### Crystals of two elements: maximum atomic spin moment, product of resistivity and mean free path and mean nearest-neighbour distance

Below are maximum atomic spin moment, product of resistivity and mean free path and mean nearest-neighbour distance for 8 crystals of two elements, as obtained from calculations with PBEsol in Quantum ESPRESSO. The mean atomic mass is not a calculated result. It follows from the chemical formula.

```
crystal  structure  max. spin moment of an atom (μB)  resistivity × mean free path (×10⁻¹⁶ Ω m²)  mean nearest-neighbour distance (Å)  mean atomic mass (u)
Ni3Pd       P4/mmm                             0.754                                         5.3                                2.463                    71
CoCu2       I4/mmm                             1.665                                         7.2                                2.449                    62
MnAu     CsCl type                             3.830                                         7.7                                2.732                   126
TiAl       WC type                             0.076                                         7.7                                2.835                    37
MnNi     CsCl type                             3.343                                         7.8                                2.484                    57
CrFe     CsCl type                             1.307                                         5.0                                2.415                    54
Co3Pd       P4/mmm                             1.843                                         6.0                                2.464                    71
FeNi        P4/mmm                             2.591                                         7.0                                2.471                    57
```

The data show a tendency for mean nearest-neighbour distance to increase with product of resistivity and mean free path: entries with a larger product of resistivity and mean free path mostly have a larger mean nearest-neighbour distance. Compared with Co3Pd, CoCu2 has a larger product of resistivity and mean free path (7.2 ×10⁻¹⁶ Ω m² against 6.0 ×10⁻¹⁶ Ω m²) but a smaller mean nearest-neighbour distance (2.449 Å against 2.464 Å), contrary to the tendency.